We calculated the effective hole mass, density and volume per atom of 11 crystals that contain oxygen with LDA. The calculations were run in SIESTA 5.4.2, and the results are collected in the table below.

| crystal | structure | hole mass (mₑ) | density (g/cm³) | volume per atom (Å³) |
|---|---|---|---|---|
| Ba2ZrSnO6 | P4/mmm | 1.33 | 6.834 | 14.1 |
| YTlO3 | R32 | 2.13 | 7.971 | 14.2 |
| Zn3CdO4 | Pm | 0.33 | 6.223 | 12.4 |
| AlGa3O6 | R3 | 1.46 | 5.976 | 9.2 |
| MgZrO3 | P4mm | 1.80 | 4.029 | 13.5 |
| Zr2HfTiO8 | P-1 | 2.15 | 6.319 | 11.8 |
| Hf2SiGeO8 | P-1 | 1.96 | 7.952 | 10.2 |
| BaTiO3 | cubic perovskite | 1.08 | 6.307 | 12.3 |
| Zn2Al3InO8 | R-3m | 1.75 | 5.397 | 10.0 |
| Ag8SO3 | F-43m | 0.43 | 6.982 | 18.7 |
| SiCO4 | P321 | 1.47 | 2.624 | 11.0 |

The effective hole mass ranges from 0.33 mₑ for Zn3CdO4 to 2.15 mₑ for Zr2HfTiO8. Knowing the volume per atom of a crystal here tells one little about its effective hole mass. The volume per atom hardly differs between Zn3CdO4 and BaTiO3, at 12.4 Å³ and 12.3 Å³. Their effective hole masses, 0.33 mₑ and 1.08 mₑ, differ clearly.